Calculated distance to the site's neighbours, density of states near the Fermi level and change in volume per atom for point defects in crystals that contain gallium

The distance to the site's neighbours, density of states near the Fermi level and change in volume per atom shown for these 9 point defects in crystals that contain gallium come from r2SCAN calculations run in VASP 6.6.1.

| crystal | crystal structure | defect | mean distance to neighbours (Å) | DOS within 0.4 eV of the Fermi level (states/eV per atom) | change in volume (%) |
|---|---|---|---|---|---|
| Al5GaAs3N3 | P3m1 | 20% Hg | 2.25 | 0.162 | 6.60 |
| Zn2GaCuSe4 | R3m | 25% Al, +1% biaxial strain in the (0001) plane | 2.47 | 0.302 | 6.37 |
| Ti2GaC | P6_3/mmc | 25% Pb | 3.07 | 0.366 | 3.54 |
| Ga6PN5 | P3m1 | 20% O | 2.04 | 0.119 | 3.09 |
| Ga5GeSn2 | P3m1 | 20% As | 2.87 | 0.341 | 1.05 |
| Ga2SbP | R3m | 7.14% Cd | 2.65 | 0.128 | 0.87 |
| Al3Ga3PN5 | P3m1 | Mg-doped, cell of 36 atoms | 2.10 | 0.034 | 0.71 |
| AlGaNi2 | Heusler | Zn-doped, cell of 32 atoms | 2.51 | 0.450 | 0.01 |
| Ga2Cu | P4/mmm | 25% Si | 2.63 | 0.240 | −1.29 |

- As a rule, the distance to the site's neighbours is larger where the density of states near the Fermi level is higher, with some exceptions.
- Zn2GaCuSe4 with 25% Al runs against this: its density of states near the Fermi level is higher than that of Ga2SbP with 7.14% Cd (0.302 states/eV per atom against 0.128 states/eV per atom), yet its distance to the site's neighbours is smaller (2.47 Å against 2.65 Å).
- For the 3 crystals that contain phosphorus, the mean density of states near the Fermi level comes to 0.094 states/eV per atom. For the others it comes to 0.310 states/eV per atom.